The maximum atomic spin moments of crystals that contain vanadium

This table brings together 8 crystals that contain vanadium and their maximum atomic spin moments. The numbers come from r2SCAN calculations run in VASP 6.6.1. The crystal structures had been relaxed beforehand with PBE+U. The mean atomic mass is not a result of the calculations. It follows directly from the formula.

```
crystal             mean atomic mass (u)  max. spin moment of an atom (μB)
NaV3Fe4O12 (P-1)                    29.6                              4.08
V4Cu2O9 (P-3c1)                     31.7                              1.49
La2V2O7 (I4_1/a)                    44.7                              1.04
V2CrFeO8 (C2/m)                     28.1                              4.11
CsVW2O8 (C2/m)                      56.6                              1.79
CsCaVF6 (Imma)                      37.5                              1.85
CsRb3V2F12 (P-4m2)                  40.0                              0.96
LiVMnO4 (Cmcm)                      25.3                              4.49
```

No crystal here goes above the maximum atomic spin moment of LiVMnO4, which is 4.49 μB, or below that of CsRb3V2F12, which is 0.96 μB. A higher mean atomic mass mostly goes with a smaller maximum atomic spin moment in this table, although the trend is not strict. Not every crystal fits, though. CsVW2O8 has a higher mean atomic mass than CsRb3V2F12 (56.6 u against 40.0 u), yet a larger maximum atomic spin moment (1.79 μB against 0.96 μB).